### Calculated substitution energy and density of states near the Fermi level of molybdenum-doped crystals

Data: substitution energy and density of states near the Fermi level of 7 molybdenum-doped crystals, each value calculated in GPAW with PBE+D3(BJ).

```
crystal	crystal structure	defect	substitution energy (eV)	DOS within 0.4 eV of the Fermi level (states/eV per atom)
WSnSe2S2	P3m1	Mo-doped, cell of 24 atoms	-0.3	0.229
TaWSe4	P-6m2	Mo-doped, cell of 24 atoms	-0.4	0.367
NbSbS4	P3m1	Mo-doped, cell of 24 atoms	1.2	0.480
NbWSe4	P-6m2	Mo-doped, cell of 24 atoms	-0.4	0.397
NbVSe4	P-6m2	Mo-doped, cell of 24 atoms	0.5	0.544
VSbSe4	P-6m2	Mo-doped, cell of 24 atoms	0.4	0.539
NbSeS	P-6m2	Mo-doped, cell of 24 atoms	0.7	0.645
```

The density of states near the Fermi level and the substitution energy tend to rise together. An exception: Mo-doped NbVSe4, with a higher density of states near the Fermi level than Mo-doped NbSbS4 (0.544 states/eV per atom against 0.480 states/eV per atom), has a substitution energy of 0.5 eV, which is lower than the 1.2 eV of Mo-doped NbSbS4. The highest density of states near the Fermi level belongs to Mo-doped NbSeS (0.645 states/eV per atom), the lowest density of states near the Fermi level to Mo-doped WSnSe2S2 (0.229 states/eV per atom). Averaged over the 3 crystals that contain tungsten, the density of states near the Fermi level is 0.331 states/eV per atom. Averaged over the others, it is 0.552 states/eV per atom. The defects are neutral, and their energies refer to atoms exchanged with the pure elements.